# Films with (110) faces that contain germanium compared by surface energy and net spin moment per atom

The table lists the surface energy and net spin moment per atom of 7 films with (110) faces that contain germanium, calculated with PBEsol in VASP 6.6.1.

| crystal | crystal structure | film | surface energy (J/m²) | net moment per atom (μB) |
|---|---|---|---|---|
| CoGe(110) | CsCl type | 12.2 Å | 0.80 | 0.287 |
| CoRuSiGe(110) | P4mm | 6.6 Å | 1.45 | 0.134 |
| MnNi2Ge(110) | Heusler | 8.1 Å | 1.59 | 1.041 |
| MnRh2Ge(110) | Heusler | 6.4 Å | 1.66 | 1.042 |
| FeCo2Ge(110) | Heusler | 6.0 Å | 1.95 | 1.229 |
| TiMnRhGe(110) | F-43m | 8.4 Å | 2.16 | 0.300 |
| MnCo2Ge(110) | Heusler | 6.0 Å | 2.20 | 1.064 |

MnCo2Ge(110) has the highest surface energy in the table (2.20 J/m²). The lowest surface energy is found for CoGe(110) (0.80 J/m²). As a rule, a larger net spin moment per atom goes with a higher surface energy, though not in every case.

MnRh2Ge(110) and TiMnRhGe(110) run against this tendency. Although the net spin moment per atom of MnRh2Ge(110) is larger, 1.042 μB as against 0.300 μB, its surface energy (1.66 J/m²) is lower than that of TiMnRhGe(110) (2.16 J/m²). The mean surface energy is 1.90 J/m² for the 4 crystals that contain manganese and 1.40 J/m² for all others.